## Elastic constant C11, transverse speed of sound, Poisson's ratio and formation energy for a set of crystals of the Cu3Au type that contain gold

The table below lists the elastic constant C11, transverse speed of sound, Poisson's ratio and formation energy of 6 crystals of the Cu3Au type that contain gold, calculated with PBE in VASP 6.6.1.

<table>
<tr><th>crystal</th><th>C11 (GPa)</th><th>transverse speed of sound (km/s)</th><th>Poisson's ratio</th><th>formation energy (eV/atom)</th></tr>
<tr><td>Ni3Au</td><td>233</td><td>2.35</td><td>0.3310</td><td>0.08</td></tr>
<tr><td>Cu3Au</td><td>176</td><td>1.97</td><td>0.3525</td><td>-0.04</td></tr>
<tr><td>AuPd3</td><td>197</td><td>1.86</td><td>0.3687</td><td>-0.05</td></tr>
<tr><td>Ag3Au</td><td>124</td><td>1.52</td><td>0.3741</td><td>-0.05</td></tr>
<tr><td>Au3Pd</td><td>161</td><td>1.11</td><td>0.4323</td><td>-0.08</td></tr>
<tr><td>Zn3Au</td><td>119</td><td>1.09</td><td>0.4367</td><td>-0.11</td></tr>
</table>

If you compare the formation energy and the Poisson's ratio column, you will see that a higher formation energy mostly goes with a lower Poisson's ratio. The highest formation energy in the table belongs to Ni3Au and the lowest formation energy to Zn3Au.